## Computed net spin moments per atom for crystals of four elements

Below are 14 crystals of four elements with their net spin moments per atom. The values come from calculations with r2SCAN, run in VASP 6.6.1. The structures were not relaxed with the method used here. They were relaxed with PBEsol first. The mean atomic mass is not a calculated result. It follows from the formula.

| crystal | mean atomic mass (u) | net moment per atom (μB) |
|---|---|---|
| Zr2Ti2CrN5 (Immm) | 40 | 0.29 |
| Sr2NiWO6 (Fm-3m) | 51 | 0.20 |
| Rb2KVF6 (Fm-3m) | 37 | 0.20 |
| SrCaMn2O6 (P4/mmm) | 33 | 0.61 |
| Mn3Fe2Ni4Pt3 (Pm) | 91 | 1.70 |
| Sr2RuBiO6 (Fm-3m) | 58 | 0.30 |
| Na2Mn2AsP (P4mm) | 44 | 0.77 |
| Fe6Co4NiPt (C2/m) | 69 | 2.13 |
| V2MoSnO8 (Immm) | 37 | 0.33 |
| Mn4AlInB4 (Cmmm) | 40 | 0.61 |
| CoPtRu6Si8 (Pm) | 68 | 0.06 |
| BaNi2P2O8 (R-3) | 34 | 0.00 |
| Sr2NiTeO6 (C2/m) | 46 | 0.20 |
| TiRu2BiO6 (R3) | 55 | 0.10 |

Of these crystals, Fe6Co4NiPt has the largest net spin moment per atom, at 2.13 μB. BaNi2P2O8 has the smallest net spin moment per atom, at 0.00 μB. Knowing the mean atomic mass of a crystal here says little about its net spin moment per atom.

For mean atomic mass, Fe6Co4NiPt and CoPtRu6Si8 are close, at 69 u and 68 u. For net spin moment per atom they are far apart, at 2.13 μB and 0.06 μB. Crystals that contain platinum, 3 of them, have a mean net spin moment per atom of 1.30 μB. The remaining ones have a mean of 0.33 μB.